Results for crystals that contain palladium: minimum direct gap, density and volume per atom

Listed below are 9 crystals that contain palladium together with their minimum direct gap, density and volume per atom, as calculated with r2SCAN+rVV10 using VASP 6.6.1. The mean atomic mass in the table is not a calculated result but follows directly from the chemical formula.

```
crystal                minimum direct gap (eV)  mean atomic mass (u)  density (g/cm³)  volume per atom (Å³)
CePdSn (half-Heusler)                    0.229                 121.8            8.215                24.609
PdGeTe3 (C2/m)                           0.282                 112.4            6.164                30.270
PdSe2 (P2_1/c)                           0.705                  88.1            6.651                22.000
HfPdS4 (P2/m)                            0.740                  68.9            5.602                20.410
Cs2PdI6 (I4/mmm)                         0.781                 126.0            5.166                40.486
PdGeO3 (C2/m)                            1.115                  45.4            6.262                12.042
PdCl2 (C2/m)                             1.249                  59.1            4.303                22.807
PdGeS3 (C2/m)                            1.675                  55.0            4.282                21.349
Li2PdO2 (Immm)                           2.139                  30.5            4.947                10.225
```

A crystal with a larger volume per atom usually also has a higher mean atomic mass, with some exceptions. The trend does not hold for PdGeTe3 and CePdSn. Although the volume per atom of PdGeTe3 is larger, at 30.270 Å³ compared with 24.609 Å³, its mean atomic mass is lower: 112.4 u against 121.8 u. The largest volume per atom in the table belongs to Cs2PdI6 (40.486 Å³), the smallest to Li2PdO2 (10.225 Å³).